### Crystals that contain sulfur and their formation energy, volume per atom and band gap

The formation energy, volume per atom and band gap shown here for 11 crystals that contain sulfur were not measured but calculated, with PBEsol as implemented in VASP. Values of the mean atomic mass were taken from the chemical formula and did not come from the calculations.

| crystal | formation energy (eV/atom) | mean atomic mass (u) | volume per atom (Å³) | band gap (eV) |
|---|---|---|---|---|
| Co4Se7S (R3) | -0.3844 | 68 | 15.352 | 0.0 |
| LiNbS2 (P-6m2) | -1.1378 | 41 | 15.601 | 0.0 |
| ZrVS8 (P422) | -0.7178 | 40 | 18.040 | 0.0 |
| Zr6FeTeS (P-6) | -0.7215 | 85 | 19.077 | 0.0 |
| GeSnSeS (Pmc2_1) | -0.3729 | 76 | 22.705 | 0.6 |
| ZrCdAu6Se3S3 (R3) | -0.2535 | 123 | 23.025 | 0.3 |
| CdAg2SnS4 (Pmn2_1) | -0.3492 | 72 | 23.776 | 0.2 |
| GaCd2AgSe2S2 (Fmm2) | -0.5211 | 78 | 24.453 | 0.6 |
| In2TeS (Ima2) | -0.3184 | 97 | 27.716 | 0.0 |
| GaSbTe2S (Pm) | -0.1866 | 96 | 28.219 | 0.0 |
| Pb2TeS (C2) | -0.4224 | 144 | 29.510 | 0.3 |

On the whole, the mean atomic mass increased with the volume per atom, so that crystals with a larger volume per atom mostly had a higher mean atomic mass. An exception to this tendency was CdAg2SnS4: its volume per atom was larger than that of Zr6FeTeS (23.776 Å³ against 19.077 Å³), yet its mean atomic mass was lower (72 u against 85 u). Averaged over the 4 crystals that contain tellurium, the volume per atom was 26.131 Å³, compared with 20.422 Å³ for the remaining crystals.